### Table of mean nearest-neighbour distance and formation energy for crystals of two elements

The table below lists the mean nearest-neighbour distance and formation energy of 8 crystals of two elements, as I calculated them with PET-OMat-S in UPET 0.3.1.

```
crystal,structure,mean nearest-neighbour distance (Å),formation energy (eV/atom)
GdSn3,Cu3Au type,3.350,-0.492
Ti2Ga,P6_3/mmc,2.655,-0.407
HfSi,P6_3/mmc,2.633,-0.150
Ti3Zn,Cu3Au type,2.842,-0.117
AgPt,R-3m,2.822,-0.060
Li3Mg2,C2/m,2.940,-0.036
TiNb,Cmmm,2.829,0.039
MgTi2,P6_3/mmc,2.774,0.246
```

The formation energy ranges from −0.492 eV/atom for GdSn3 to 0.246 eV/atom for MgTi2. The mean nearest-neighbour distance and the formation energy do not appear to be related in any clear way here.